With PBEsol in VASP 6.6.1, we calculate the Grüneisen parameter, basal-plane thermal expansion coefficient at 300 K and Poisson's ratio of 6 crystals of space group P-6m2 and list them below. The mean atomic mass comes straight from the formula. It is not an output of the calculations.

```
crystal,Grüneisen parameter at 300 K,basal-plane thermal expansion coefficient at 300 K (×10⁻⁶/K),mean atomic mass (u),Poisson's ratio
BaPdAs,1.373,7.99,106.2,0.33
NiIrRu2,2.153,6.28,113.3,0.30
SiSn,0.527,3.61,73.4,0.25
VWN2,1.692,4.84,65.7,0.24
NbVN2,1.512,4.95,43.0,0.22
TiWN2,1.473,4.70,64.9,0.21
```

In this set, BaPdAs has the highest Poisson's ratio: 0.33. TiWN2 lies at the other end, with 0.21. There is a trend here. As the Poisson's ratio goes up, the mean atomic mass tends to go up too. Expect some exceptions.

The trend does not hold for every pair. Compare BaPdAs with NiIrRu2. The Poisson's ratio of BaPdAs is 0.33, that of NiIrRu2 is 0.30. But the mean atomic mass of BaPdAs is lower, at 106.2 u against 113.3 u. Now group the crystals. Take the 3 that contain nitrogen. Their Poisson's ratio averages 0.22. For the rest, the average is 0.29.